### Computed density of states near the Fermi level, maximum atomic spin moment and Fermi velocity of selected crystals that contain iron

The table below lists the density of states near the Fermi level, maximum atomic spin moment and Fermi velocity of 20 crystals that contain iron, calculated with vdW-DF-cx in SIESTA 5.4.2. Each crystal structure was first relaxed with PBEsol, and the calculations were then performed on the relaxed structures.

```
crystal,DOS within 0.2 eV of the Fermi level (states/eV per atom),max. spin moment of an atom (μB),mean Fermi velocity (×10⁵ m/s)
FePt (CsCl type),1.4,3.029,3.0
MnFeCoNi (Pmm2),1.2,2.173,2.2
FeCo2Pt (P4/mmm),1.0,2.703,3.1
FeCo2Ni (P4/mmm),1.0,2.552,3.1
Fe2NiPt (R-3m),0.9,2.690,3.5
FeCoNiPd (Pmm2),1.0,2.751,2.7
Al2FeIr (Heusler),0.6,0.203,4.0
FeNi (P4/nmm),1.0,2.384,3.0
Fe2NiRu (R-3m),1.2,2.091,2.9
GaFe2Au (P4/mmm),0.8,2.398,2.8
FePt3 (Cu3Au type),1.1,3.138,3.0
Fe2NiCu (R-3m),0.9,2.325,3.3
Fe2CoNi (R-3m),1.4,2.240,2.3
HfFeCoNi (Pmm2),0.9,2.621,2.3
Fe3Pt (Cu3Au type),1.1,2.597,3.2
MnAlFe2 (Heusler),0.6,2.198,1.1
FeCo2Pd (P4/mmm),0.9,2.731,3.4
FeNiPdPt (R3m),1.0,2.807,3.5
TiFeCoNi (Pmm2),0.9,2.513,2.5
Fe2CoNi (Heusler),1.5,2.668,2.0
```

No clear trend links the Fermi velocity to the maximum atomic spin moment in these results. The maximum atomic spin moment does not change in one direction along the series FeCo2Ni 2.552 μB, FeCo2Pd 2.731 μB, FeCo2Pt 2.703 μB, even though only one element is replaced down its group. The maximum atomic spin moment ranges from 0.203 μB for Al2FeIr to 3.138 μB for FePt3. The 6 crystals that contain platinum have a mean maximum atomic spin moment of 2.827 μB, compared with 2.275 μB for the others.